We look at 8 crystals that contain oxygen. Their net spin moment per atom and band gap on the k-point mesh were calculated with r2SCAN. The code was VASP. Before these calculations, the structures had been relaxed with PBE+U. Gaps under 0.1 eV are given as zero. Mean atomic mass comes from the formula alone. No calculation is needed.

```
crystal             net moment per atom (μB)  mean atomic mass (u)  gap on the k-point mesh (eV)
Y2ZnCrO6 (P2_1/c)                      0.200                  39.1                           0.3
CsNi2As6O18 (Cm)                       0.185                  36.6                           0.0
Cr2Fe2NiO8 (Cmce)                      0.616                  31.0                           0.3
Mn2TeO6 (P4_2/mnm)                     0.889                  37.1                           0.0
Sr2ScCoO5 (Ima2)                       0.000                  39.9                           0.9
Mn2TeSe2O8 (C2/c)                      0.000                  40.3                           2.6
BaY2MnO5 (I4/mcm)                      0.000                  50.0                           2.6
Ba2Fe3AgO6 (Fmmm)                      0.000                  53.8                           1.0
```

As a rule, a larger band gap on the k-point mesh comes with a smaller net spin moment per atom. The rule is not strict. Cr2Fe2NiO8 and CsNi2As6O18 are one exception. The band gap on the k-point mesh of Cr2Fe2NiO8 is larger (0.3 eV against 0.0 eV). But its net spin moment per atom is larger (0.616 μB against 0.185 μB).